**Table of crystals that contain tin with Young's modulus and maximum zone-centre phonon frequency without LO shift**

The numbers below are calculated, not measured: Young's modulus and maximum zone-centre phonon frequency without LO shift for 9 crystals that contain tin, obtained with PET-MAD-S 1.6 in UPET.

\begin{tabular}{lrrr}
\hline
crystal & structure & Young's modulus (GPa) & max. phonon at Γ, no LO shift (cm⁻¹) \\
\hline
ZrSn2N4 & Pm & 70 & 811 \\
Nb3GeSnC3 & Pm & 81 & 734 \\
Ge2Sn9C & P3m1 & 49 & 549 \\
Si4GeSn3 & R3m & 79 & 457 \\
BeSnAs2 & R3m & 99 & 457 \\
Li2In3Sn2Pb & Pmmm & 35 & 226 \\
Ca3La3Sn2 & Pmmm & 46 & 200 \\
CuAgSn8 & C222 & 27 & 149 \\
CsSnI2Br & Pmmm & 15 & 111 \\
\hline
\end{tabular}

There is a general tendency for the Young's modulus to be higher when the maximum zone-centre phonon frequency without LO shift is higher, but it is a tendency, not a strict rule. Compare ZrSn2N4 with BeSnAs2. Although ZrSn2N4 has the higher maximum zone-centre phonon frequency without LO shift, 811 cm⁻¹ against 457 cm⁻¹, its Young's modulus of 70 GPa is lower than that of BeSnAs2, 99 GPa. If you sort by maximum zone-centre phonon frequency without LO shift, ZrSn2N4 comes out on top with 811 cm⁻¹ and CsSnI2Br at the bottom with 111 cm⁻¹.

Whether every one of these crystals can be made is a separate question that these calculations do not answer. Some exist only on paper.